This table holds calculated band gaps for 8 crystals with the spinel structure. The method was MS2, and the program was GPAW. The crystal structures were relaxed beforehand with PBEsol. Mean atomic mass is a property of the formula, not an output of the calculations.

| crystal | band gap (eV) | mean atomic mass (u) |
|---|---|---|
| AlFe2O4 | 0.00 | 29 |
| Ga2CuO4 | 0.00 | 38 |
| AlNi2O4 | 0.00 | 30 |
| MnGa2O4 | 0.99 | 37 |
| Ga2CoO4 | 1.35 | 37 |
| Si2GeN4 | 3.61 | 26 |
| ZnAl2O4 | 4.22 | 26 |
| MgAl2O4 | 5.71 | 20 |

Split the table by whether the crystals contain gallium. The 3 that do have a mean band gap of 0.78 eV. The others have 2.71 eV. In most cases, where the mean atomic mass is higher, the band gap is smaller. Compare Ga2CoO4 and AlFe2O4. Ga2CoO4 has the higher mean atomic mass, 37 u against 29 u. Its band gap, 1.35 eV, is still larger than the 0.00 eV of AlFe2O4.